Here we have 8 gadolinium-doped crystals, and for each of them the change in volume per atom, distance to the site's neighbours and substitution energy as calculated with MACE-MPA-0. The calculations were run in MACE.

| crystal | crystal structure | defect | change in volume (%) | mean distance to neighbours (Å) | substitution energy (eV) |
|---|---|---|---|---|---|
| La2O3 | P-3m1 | Gd-doped, cell of 30 atoms | −1.03 | 2.472 | 0.12 |
| YOs2 | P6_3/mmc | Gd-doped, cell of 36 atoms | 0.04 | 3.179 | 0.14 |
| PbTe | rock salt | Gd-doped, cell of 32 atoms | 0.17 | 3.182 | −2.31 |
| InCuSe2 | I-42d | Gd-doped, cell of 32 atoms | 0.90 | 2.775 | −2.17 |
| Ru | hcp | Gd-doped, cell of 36 atoms | 1.96 | 2.798 | 1.72 |
| ScN | rock salt | Gd-doped, cell of 32 atoms | 2.48 | 2.351 | 1.38 |
| ZrO2 | P2_1/c | Gd-doped, cell of 24 atoms | 3.35 | 2.330 | 1.42 |
| Ga2O3 | R-3c | Gd-doped, cell of 40 atoms | 3.50 | 2.257 | −2.77 |

Knowing the change in volume per atom of a crystal in this table tells us little about its substitution energy. The highest substitution energy in the table belongs to Gd-doped Ru, at 1.72 eV, and the lowest to Gd-doped Ga2O3, at −2.77 eV. The defects carry no charge, and the energies assume that atoms are exchanged with the pure elements.